# Mean nearest-neighbour distance and surface energy of films that contain nickel

For 14 films that contain nickel I calculated the mean nearest-neighbour distance and surface energy with MACE-MPA-0, using MACE. The results are in the table below.

| crystal | crystal structure | film | mean nearest-neighbour distance (Å) | surface energy (J/m²) |
|---|---|---|---|---|
| VNi2(010) | Immm | 8.8 Å | 2.4816 | 2.88 |
| FeNi3(100) | I4/mmm | 7.0 Å | 2.4286 | 2.63 |
| CoNiRu(11-20) | P3m1 | 3.9 Å | 2.4013 | 2.40 |
| MnFe2Ni9(0001) | P-3m1 | 6.1 Å | 2.4652 | 2.38 |
| Ni2Cu3(001) | C2/m | 10.6 Å | 2.4432 | 2.30 |
| MnFe3NiPt(110) | P4mm | 5.4 Å | 2.4931 | 2.24 |
| Ni2Pd3PtSi3(010) | Amm2 | 21.1 Å | 2.3647 | 1.70 |
| Al3CoNi(010) | Imm2 | 5.5 Å | 2.4114 | 1.67 |
| NiPtSi2(100) | Pmn2_1 | 10.5 Å | 2.3397 | 1.63 |
| Ni3Pd2(001) | Immm | 13.5 Å | 2.5119 | 1.61 |
| Ni2SiGe(100) | Pmn2_1 | 5.0 Å | 2.2952 | 1.59 |
| AlNi(110) | CsCl type | 10.2 Å | 2.4688 | 1.57 |
| NiGe(010) | Pnma | 3.5 Å | 2.3560 | 1.10 |
| NiCuSb2(11-20) | P-3m1 | 14.2 Å | 2.5665 | 0.70 |

Between mean nearest-neighbour distance and surface energy there is no clear pattern in this table. Of all entries, NiCuSb2(11-20) has the largest mean nearest-neighbour distance, at 2.5665 Å, and Ni2SiGe(100) has the smallest, at 2.2952 Å.